Point defects in crystals that contain zirconium: distance to the site's neighbours and change in volume per atom

Listed below are 12 point defects in crystals that contain zirconium with their distance to the site's neighbours and change in volume per atom, each worked out in the unnamed code with PBE+D3(BJ).

| crystal | crystal structure | defect | mean distance to neighbours (Å) | change in volume (%) |
|---|---|---|---|---|
| ZrSnSe2S2 | P2/m | P-doped, cell of 24 atoms | 2.611 | -1.5 |
| ZrPCl | P3m1 | S-doped, +2.4% biaxial strain in the (0001) plane, cell of 27 atoms | 2.588 | -1.4 |
| ZrS2 | CdI2 type | As-doped, cell of 27 atoms | 2.696 | -1.2 |
| ZrGeTe4 | Cmc2_1 | Sb-doped, cell of 36 atoms | 2.930 | -0.8 |
| ZrHf2Se5S | P3m1 | Sc-doped, cell of 63 atoms | 2.685 | -0.7 |
| ZrHfSe2S2 | P3m1 | 25% In, +2.4% biaxial strain in the (0001) plane | 2.707 | -0.7 |
| ZrSnSe4 | P-3m1 | 25% In | 2.768 | -0.5 |
| ZrTiS4 | P-3m1 | Ga-doped, cell of 24 atoms | 2.470 | 0.1 |
| ZrHfTe2S2 | P3m1 | 25% I | 2.942 | 0.2 |
| Zr2TeSe2S | P3m1 | Bi-doped, cell of 36 atoms | 3.037 | 0.9 |
| ZrSeS | P3m1 | I-doped, cell of 27 atoms | 2.965 | 1.5 |
| ZrTiSe2S2 | P3m1 | I-doped, cell of 36 atoms | 2.953 | 2.5 |

The distance to the site's neighbours ranges from 2.470 Å for Ga-doped ZrTiS4 up to 3.037 Å for Bi-doped Zr2TeSe2S. As a rule of thumb, the distance to the site's neighbours tends to be larger where the change in volume per atom is larger. There are exceptions. Ga-doped ZrTiS4 goes against this: its change in volume per atom is larger than that of As-doped ZrS2 (0.1 % against -1.2 %), yet its distance to the site's neighbours is smaller (2.470 Å against 2.696 Å). On average, the distance to the site's neighbours is 2.970 Å for the 3 crystals that contain tellurium and 2.716 Å for the rest.